Minimum direct gap, surface energy and mean nearest-neighbour distance for a set of films that contain oxygen

The table below lists minimum direct gap, surface energy and mean nearest-neighbour distance for 12 films that contain oxygen. All values were calculated at the HSE06 level with the unnamed plane-wave code.

| crystal | crystal structure | film | minimum direct gap (eV) | surface energy (J/m²) | mean nearest-neighbour distance (Å) |
|---|---|---|---|---|---|
| SrNiO3(10-10) | P6_3mc | 13.9 Å | 3.339 | 0.6 | 1.9894 |
| ZnMoO4(110) | P2/c | 7.2 Å | 4.325 | 0.4 | 1.7932 |
| LaNbO4(110) | C2/c | 4.9 Å | 5.769 | 0.8 | 1.9075 |
| ScHfTaO6(100) | P4_2nm | 4.8 Å | 5.667 | 1.2 | 1.9095 |
| Sr3SiO(100) | Pnma | 10.6 Å | 0.453 | 0.6 | 2.6306 |
| Sr2ScBiO6(11-20) | R-3 | 11.6 Å | 2.886 | 1.1 | 2.1108 |
| ScZrTaO6(100) | P4_2nm | 4.8 Å | 5.597 | 1.1 | 1.9095 |
| LaBiTeO2(100) | I4mm | 6.1 Å | 0.708 | 0.9 | 2.4366 |
| Ba3ZnN2O(110) | P4/mmm | 5.7 Å | 1.447 | 0.3 | 2.2323 |
| HfO2(110) | P2_1/c | 10.8 Å | 5.281 | 1.5 | 2.0320 |
| CdSnO3(11-20) | R3c | 11.1 Å | 2.228 | 1.2 | 2.0528 |
| ZnGeO3(100) | Pnma | 5.1 Å | 3.258 | 0.9 | 1.8457 |

The largest minimum direct gap in the table belongs to LaNbO4(110) (5.769 eV), the smallest to Sr3SiO(100) (0.453 eV). Crystals with a larger minimum direct gap tend to have a smaller mean nearest-neighbour distance, though not in every case. A counterexample is ScHfTaO6(100) against ZnMoO4(110): its minimum direct gap is larger (5.667 eV against 4.325 eV), but its mean nearest-neighbour distance of 1.9095 Å is larger than the 1.7932 Å of ZnMoO4(110). The mean minimum direct gap is 4.717 eV over the 3 crystals that contain scandium and 2.979 eV over all other entries.